### Computed density and formation energy of crystals that contain antimony

For 16 crystals that contain antimony, I calculated the density and formation energy with PBEsol in VASP, and the results are in the table below. The average atomic mass column needs no calculation beyond the formula itself.

| crystal | structure | density (g/cm³) | mean atomic mass (u) | formation energy (eV/atom) |
|---|---|---|---|---|
| Li3SbO3 | I-43m | 4.0 | 27.2 | -1.8291 |
| V2AuSbO7 | C2 | 5.4 | 48.4 | -1.7789 |
| Li12Bi3Sb | Pm-3m | 4.8 | 52.0 | -0.5898 |
| Al2InBSb2P2 | Pmm2 | 4.4 | 60.6 | 0.0196 |
| Ag6BiSbO8 | P2 | 8.2 | 69.1 | -0.5511 |
| In6SbAsP4 | Cm | 5.1 | 84.1 | -0.1617 |
| AlIn2Sb2N | Cm | 5.7 | 85.7 | -0.0548 |
| Sc4NiPd3Sb4 | P-43m | 7.2 | 87.1 | -1.0352 |
| Y3Sb2P | Immm | 5.7 | 90.2 | -1.3108 |
| Al2GaIn3Sb6 | P3m1 | 5.2 | 99.9 | -0.0754 |
| MoSb2 | Pnnm | 8.2 | 113.2 | 0.1620 |
| Sb4Te5Se | Cm | 6.5 | 120.4 | -0.1379 |
| AlIn3Bi2Sb2 | Cm | 6.2 | 129.1 | -0.0022 |
| ReSb4 | P-1 | 8.6 | 134.7 | 0.2005 |
| Ba2Ag2BiSb | P-6m2 | 7.3 | 136.9 | -0.7299 |
| Ba2BiSb2 | Immm | 6.7 | 145.4 | -0.8607 |

Where the mean atomic mass is higher, the density tends to be higher too. Compare AlIn3Bi2Sb2 with Ag6BiSbO8. The mean atomic mass of AlIn3Bi2Sb2 is higher (129.1 u against 69.1 u), and still its density of 6.2 g/cm³ is lower than that of Ag6BiSbO8, which is 8.2 g/cm³. Volume per atom explains it: 34.7 Å³ for AlIn3Bi2Sb2 against 14.1 Å³ for Ag6BiSbO8. Dividing the heavier mean mass of AlIn3Bi2Sb2 by that larger volume still leaves it with the lower density. Ba2BiSb2 and MoSb2 are another exception: Ba2BiSb2 has the higher mean atomic mass (145.4 u against 113.2 u), yet its density is lower than that of MoSb2 (6.7 g/cm³ against 8.2 g/cm³). Although its atoms are heavier, Ba2BiSb2 comes out less dense than MoSb2. Its volume per atom is 35.8 Å³, compared with 23.0 Å³ for MoSb2, and that larger volume outweighs the extra mass. Taking the 3 crystals that contain phosphorus, the mean density is 5.1 g/cm³, against 6.5 g/cm³ for the rest.